Calculated densities of states near the Fermi level of crystals of space group P-3m1

For 11 crystals of space group P-3m1, we report the densities of states near the Fermi level as obtained from calculations with SCAN, run in VASP 6.6.1. The calculations start from crystal structures that had previously been relaxed with PBE. Unlike the other columns, the mean atomic mass is not calculated in these runs. It is derived from the formula alone.

```
crystal    DOS within 0.2 eV of the Fermi level (states/eV per atom)  mean atomic mass (u)
HfTaAlC                                                         0.30                   100
CaZn2Sb2                                                        0.03                    83
Nb2BiSbS4                                                       0.22                    81
Nb2BiAsS4                                                       0.26                    75
Ni3IrSi2                                                        0.38                    71
Nb2BiPS4                                                        0.28                    69
VWN2                                                            0.50                    66
MgCu2SnS4                                                       0.62                    50
CoNi3Si2                                                        0.53                    49
Ti4Al2CN                                                        0.43                    34
LaTiAl2O6                                                       0.34                    34
```

A higher mean atomic mass mostly goes together with a lower density of states near the Fermi level in this set, with some exceptions. An example that runs the other way is VWN2, whose mean atomic mass of 66 u is higher than the 34 u of LaTiAl2O6, while its density of states near the Fermi level, 0.50 states/eV per atom, is higher than the 0.34 states/eV per atom found for LaTiAl2O6. Among the crystals listed, the highest density of states near the Fermi level belongs to MgCu2SnS4 (0.62 states/eV per atom) and the lowest density of states near the Fermi level to CaZn2Sb2 (0.03 states/eV per atom).